**Maximum zone-centre phonon frequencies without LO shift of crystals that contain tin**

I calculated the maximum zone-centre phonon frequencies without LO shift of 16 crystals that contain tin with PET-OMat-S, running UPET, and set out the values in the table below. The column of mean atomic masses stands apart from the others: its values follow from the composition alone.

\begin{tabular}{lrr}
\hline
crystal & max. phonon at Γ, no LO shift (cm⁻¹) & mean atomic mass (u) \\
\hline
Cs2Sn2Br3Cl3 (Pmmm) & 221.88 & 85 \\
V4Ge5Sn (Imm2) & 299.25 & 69 \\
HfSnS4 (I4\_1/a) & 370.51 & 71 \\
Si9Sn (Imm2) & 493.49 & 37 \\
Hf4Sn3 (P6/mmm) & 238.40 & 153 \\
Ca2TiSnO6 (P4/mmm) & 786.70 & 34 \\
ZnSnTeC (I2\_12\_12\_1) & 528.32 & 81 \\
Ti3Sn (Fm-3m) & 242.98 & 66 \\
Cu2AuSn3 (P-3m1) & 212.62 & 113 \\
SiSnC (Cm) & 721.00 & 53 \\
In2Cu9Sn (P-3m1) & 203.32 & 77 \\
Si2SnC5 (P3m1) & 965.96 & 29 \\
ZnSn5Se5S (Pm) & 242.82 & 90 \\
SiGe8Sn (Cm) & 361.40 & 73 \\
Au7Pd2Sn3 (P3m1) & 140.72 & 162 \\
Si5Ge3SnC3 (P3m1) & 791.96 & 43 \\
\hline
\end{tabular}

Looking down the table, I see that the crystals with a higher maximum zone-centre phonon frequency without LO shift mostly show a lower mean atomic mass. Consider ZnSnTeC and Ti3Sn. The maximum zone-centre phonon frequency without LO shift is 528.32 cm⁻¹ for ZnSnTeC and 242.98 cm⁻¹ for Ti3Sn, so ZnSnTeC has the higher maximum zone-centre phonon frequency without LO shift. Its mean atomic mass, however, is higher: 81 u, as against 66 u. The highest maximum zone-centre phonon frequency without LO shift in the table belongs to Si2SnC5 and the lowest to Au7Pd2Sn3.